Calculated values (SevenNet-l3i5, SevenNet 0.13.0) of the maximum shift of a host atom and outward shift of the neighbours are tabulated for 18 tungsten vacancies.

```
crystal,crystal structure,defect,max. shift of a host atom (Å),mean outward shift of neighbours (Å)
Zr2W2C3,R3m,"W vacancy (site 1 of 2), cell of 27 atoms",0.1,0.130
W2MoSi6,C2/m,"W vacancy, cell of 26 atoms",0.0,-0.014
TaW,CsCl type,"W vacancy, cell of 31 atoms",0.1,-0.071
WTe2,–,"W vacancy, sheet, cell of 35 atoms",0.3,0.009
WS2,–,"W vacancy, sheet, cell of 35 atoms",0.0,-0.019
WSi2,I4/mmm,"W vacancy, cell of 26 atoms",0.1,0.011
W2MoN3,Amm2,"W vacancy (site 2 of 2), cell of 29 atoms",0.2,0.030
TaW2,Fmmm,"W vacancy, −1.2% biaxial strain in the (001) plane, cell of 35 atoms",0.1,-0.018
TaWCN,Pmm2,"W vacancy, cell of 31 atoms",0.2,0.071
Al5CuW2,P4/mmm,"W vacancy (next to 8 Al and 4 Cu), cell of 31 atoms",0.1,-0.053
NbW2C2N,P3m1,"W vacancy (next to 3 C and 3 N), cell of 23 atoms",0.2,0.091
TaW3Si7Ge,Cm,"W vacancy (site 2 of 3), cell of 35 atoms",0.0,-0.015
Ta4Ru3W,I4/mmm,"W vacancy, cell of 31 atoms",0.2,-0.048
Ti4Al2WC3,R3m,"W vacancy, cell of 39 atoms",0.1,0.030
W2Si3Ge,Pm,"W vacancy (next to 1 Ge and 9 Si), cell of 23 atoms",0.1,0.001
SrWO4,I4_1/a,"W vacancy, cell of 23 atoms",0.9,-0.436
WTeSe,–,"W vacancy, sheet, cell of 35 atoms",0.1,-0.068
WO3,P4/mmm,"W vacancy, +2% biaxial strain in the (001) plane, cell of 31 atoms",0.2,0.023
```

Outward shift of the neighbours: maximum for the W vacancy in Zr2W2C3 (0.130 Å), minimum for the W vacancy in SrWO4 (-0.436 Å). The maximum shift of a host atom is of no clear help in judging the outward shift of the neighbours for these crystals.